Results for crystals that contain selenium: birefringence, minimum direct gap, phonon-limited hole mobility at 300 K and shear modulus

Calculations with PBEsol in Quantum ESPRESSO 7.5 have given us the birefringence, minimum direct gap, phonon-limited hole mobility at 300 K and shear modulus of 6 crystals that contain selenium, which are set out in the table below. For the mobility, the bands were fitted to HSE06 in VASP, and the electron–phonon couplings come from a GGA in Quantum ESPRESSO.

```
crystal    structure  birefringence, extraordinary less ordinary index  minimum direct gap (eV)  hole mobility at 300 K (cm²/(V s))  shear modulus (GPa)
MgSe        wurtzite                                             0.032                    2.530                               19.03                 14.5
MgBeSe2         P3m1                                             0.022                    2.558                               43.95                 23.1
ZnSe     zinc blende                                             0.000                    1.242                               76.77                 28.7
CaSe       rock salt                                             0.000                    2.841                               45.04                 35.1
MgSe       NiAs type                                             0.002                    2.355                               21.30                 35.2
MgSe       rock salt                                             0.000                    2.503                               23.92                 44.4
```

The phonon-limited hole mobility at 300 K ranges from 19.03 cm²/(V s) for MgSe (wurtzite) up to 76.77 cm²/(V s) for ZnSe. As the phonon-limited hole mobility at 300 K becomes higher, the birefringence generally becomes lower, though a few crystals may depart from this pattern. This tendency does not hold everywhere. MgBeSe2 has a higher phonon-limited hole mobility at 300 K than MgSe (NiAs type) (43.95 cm²/(V s) against 21.30 cm²/(V s)), yet its birefringence of 0.022 is higher than the 0.002 of MgSe (NiAs type).